**Molybdenum vacancies: outward shift of the neighbours and density of states near the Fermi level**

Listed below are 13 molybdenum vacancies with their outward shift of the neighbours and density of states near the Fermi level, each worked out in VASP with PBEsol.

```
crystal	crystal structure	defect	mean outward shift of neighbours (Å)	DOS within 0.4 eV of the Fermi level (states/eV per atom)
HfMo2	cubic Laves	Mo vacancy, cell of 23 atoms	-0.13	0.78
MoS3	Imma	Mo vacancy, cell of 31 atoms	0.09	0.58
Al2Mo3C	P4_132	Mo vacancy, cell of 23 atoms	-0.07	0.55
W3Mo	P2/m	Mo vacancy, cell of 31 atoms	-0.02	0.53
HfMoPb2S4	P-6m2	Mo vacancy, cell of 31 atoms	-0.04	0.52
MoN	P6_3mc	Mo vacancy (site 1 of 2), cell of 31 atoms	0.00	0.43
W2MoN3	R32	Mo vacancy, cell of 23 atoms	0.03	0.42
TiMo3CN3	P3m1	Mo vacancy (site 2 of 3), cell of 31 atoms	0.08	0.42
MoP	WC type	Mo vacancy, +1.2% biaxial strain in the (0001) plane, cell of 35 atoms	-0.04	0.42
TaMo3N4	P-6m2	Mo vacancy (site 1 of 2), cell of 31 atoms	0.04	0.33
TaWMoN3	R3	Mo vacancy, cell of 23 atoms	0.06	0.27
W3MoB8	P3m1	Mo vacancy, cell of 47 atoms	-0.05	0.27
MoSiGe	I4mm	Mo vacancy, cell of 26 atoms	-0.02	0.18
```

For these crystals, the outward shift of the neighbours and the density of states near the Fermi level appear to vary independently of each other. Looking down the density of states near the Fermi level column, the largest value belongs to the Mo vacancy in HfMo2 (0.78 states/eV per atom) and the smallest to the Mo vacancy in MoSiGe (0.18 states/eV per atom).